**Table of density and volume per atom for crystals of space group I4/mmm**

Here we list 9 crystals of space group I4/mmm together with their density and volume per atom. The values are results of PBE calculations that we run in the unnamed code. The formula gives the mean atomic mass, so no calculation enters it.

| crystal | density (g/cm³) | volume per atom (Å³) | mean atomic mass (u) |
|---|---|---|---|
| AuRh2 | 14.5 | 15.4 | 134.3 |
| MoAs3 | 7.8 | 17.1 | 80.2 |
| Cd3O2 | 6.4 | 19.3 | 73.8 |
| Al2SiCl2 | 2.6 | 19.9 | 30.6 |
| Y3N | 4.9 | 24.0 | 70.2 |
| AlSe3 | 4.3 | 25.8 | 66.0 |
| GaSb4 | 6.6 | 28.0 | 111.4 |
| NaAu2Pb2 | 9.2 | 30.2 | 166.3 |
| SrSn3Te4 | 5.8 | 34.4 | 119.3 |

Across the table, density and volume per atom vary without a clear pattern between them. Mean atomic mass over volume per atom gives the density. In units of u and Å³, the factor 1.6605 turns this ratio into g/cm³. Of all crystals in the table, SrSn3Te4 has the largest volume per atom (34.4 Å³) and AuRh2 the smallest (15.4 Å³).